Using tblite 0.8.0 with GFN1-xTB, I calculated the volume per atom and density of 16 crystals that contain indium, as listed below.

```json
[
  {"crystal": "Ga2In5As7", "structure": "R3m", "volume per atom (Å³)": 26.4, "density (g/cm³)": 5.559},
  {"crystal": "In7Sb2As4P", "structure": "R3m", "volume per atom (Å³)": 29.6, "density (g/cm³)": 5.522},
  {"crystal": "In4As3P", "structure": "P3m1", "volume per atom (Å³)": 27.7, "density (g/cm³)": 5.365},
  {"crystal": "In3As2P", "structure": "P6_3mc", "volume per atom (Å³)": 27.5, "density (g/cm³)": 5.282},
  {"crystal": "In4AsP3", "structure": "R3m", "volume per atom (Å³)": 26.9, "density (g/cm³)": 4.834},
  {"crystal": "GaIn5SbP5", "structure": "Pmm2", "volume per atom (Å³)": 26.7, "density (g/cm³)": 4.764},
  {"crystal": "Ga3InAs2P2", "structure": "Cm", "volume per atom (Å³)": 23.6, "density (g/cm³)": 4.710},
  {"crystal": "Al2InAs3", "structure": "P3m1", "volume per atom (Å³)": 23.1, "density (g/cm³)": 4.710},
  {"crystal": "Ga3InSbP3", "structure": "Cm", "volume per atom (Å³)": 24.3, "density (g/cm³)": 4.593},
  {"crystal": "Ga4InAs2P3", "structure": "R3m", "volume per atom (Å³)": 23.4, "density (g/cm³)": 4.518},
  {"crystal": "AlIn4P5", "structure": "R3m", "volume per atom (Å³)": 25.4, "density (g/cm³)": 4.188},
  {"crystal": "Al3GaIn4As2P6", "structure": "Pm", "volume per atom (Å³)": 24.0, "density (g/cm³)": 4.082},
  {"crystal": "AlGaIn2P4", "structure": "P-42m", "volume per atom (Å³)": 23.9, "density (g/cm³)": 3.918},
  {"crystal": "InB3P4", "structure": "I-42m", "volume per atom (Å³)": 15.2, "density (g/cm³)": 3.708},
  {"crystal": "Al2InAsP2", "structure": "P3m1", "volume per atom (Å³)": 23.1, "density (g/cm³)": 3.667},
  {"crystal": "ScAl6Ga3In2P12", "structure": "P1", "volume per atom (Å³)": 22.2, "density (g/cm³)": 3.172}
]
```

The density ranged from 3.172 g/cm³ for ScAl6Ga3In2P12 up to 5.559 g/cm³ for Ga2In5As7. Crystals with a higher density mostly had a larger volume per atom as well. One exception was Al2InAs3: its density was higher than that of Al3GaIn4As2P6 (4.710 g/cm³ against 4.082 g/cm³), yet its volume per atom was smaller (23.1 Å³ against 24.0 Å³). Another exception was Ga3InAs2P2. Its density of 4.710 g/cm³ was higher than the 4.188 g/cm³ of AlIn4P5, but its volume per atom, 23.6 Å³, was smaller than the 25.4 Å³ of AlIn4P5. The relation used was simple: density is mean atomic mass over volume per atom, and with u and Å³ as units the factor 1.6605 turns it into g/cm³. InB3P4 and Al2InAsP2 had nearly the same density (3.708 g/cm³ and 3.667 g/cm³) but clearly different volume per atom: 15.2 Å³ against 23.1 Å³.